### Calculated formation energy, density and volume per atom of crystals of space group P2_1/c

The following 18 crystals of space group P2_1/c were calculated with r2SCAN, using the unnamed code. For each crystal the table shows the formation energy, density and volume per atom.

```json
[
  {"crystal": "MgAlPO5", "formation energy (eV/atom)": -2.952, "density (g/cm³)": 2.7, "volume per atom (Å³)": 12.394},
  {"crystal": "Ca2SiO4", "formation energy (eV/atom)": -3.320, "density (g/cm³)": 3.0, "volume per atom (Å³)": 13.458},
  {"crystal": "MgSiO3", "formation energy (eV/atom)": -3.069, "density (g/cm³)": 3.2, "volume per atom (Å³)": 10.380},
  {"crystal": "ZnP4", "formation energy (eV/atom)": -0.149, "density (g/cm³)": 3.4, "volume per atom (Å³)": 18.380},
  {"crystal": "Na2CuF4", "formation energy (eV/atom)": -2.513, "density (g/cm³)": 3.7, "volume per atom (Å³)": 12.004},
  {"crystal": "LiCoF4", "formation energy (eV/atom)": -2.524, "density (g/cm³)": 3.7, "volume per atom (Å³)": 10.650},
  {"crystal": "CdP4", "formation energy (eV/atom)": -0.143, "density (g/cm³)": 3.8, "volume per atom (Å³)": 20.690},
  {"crystal": "SrSnS2", "formation energy (eV/atom)": -1.506, "density (g/cm³)": 4.2, "volume per atom (Å³)": 26.675},
  {"crystal": "TiO2", "formation energy (eV/atom)": -3.291, "density (g/cm³)": 4.6, "volume per atom (Å³)": 9.673},
  {"crystal": "CoP2", "formation energy (eV/atom)": -0.530, "density (g/cm³)": 5.2, "volume per atom (Å³)": 12.929},
  {"crystal": "ZrGeO4", "formation energy (eV/atom)": -2.668, "density (g/cm³)": 5.7, "volume per atom (Å³)": 10.982},
  {"crystal": "ZrO2", "formation energy (eV/atom)": -3.747, "density (g/cm³)": 5.8, "volume per atom (Å³)": 11.805},
  {"crystal": "TaInSe2S2", "formation energy (eV/atom)": -0.639, "density (g/cm³)": 6.6, "volume per atom (Å³)": 21.728},
  {"crystal": "HfS2", "formation energy (eV/atom)": -1.732, "density (g/cm³)": 6.6, "volume per atom (Å³)": 20.222},
  {"crystal": "HfNbO4", "formation energy (eV/atom)": -3.182, "density (g/cm³)": 7.6, "volume per atom (Å³)": 12.216},
  {"crystal": "RhSb2", "formation energy (eV/atom)": -0.502, "density (g/cm³)": 8.7, "volume per atom (Å³)": 22.166},
  {"crystal": "CoPdGe2", "formation energy (eV/atom)": -0.256, "density (g/cm³)": 9.0, "volume per atom (Å³)": 14.393},
  {"crystal": "HfO2", "formation energy (eV/atom)": -3.802, "density (g/cm³)": 10.1, "volume per atom (Å³)": 11.534}
]
```

The formation energy and the volume per atom tend to go together in this table: a higher formation energy usually comes with a larger volume per atom. LiCoF4 and Ca2SiO4 go against this trend. LiCoF4 has the higher formation energy of the two (-2.524 eV/atom against -3.320 eV/atom), yet its volume per atom (10.650 Å³) is smaller than that of Ca2SiO4 (13.458 Å³).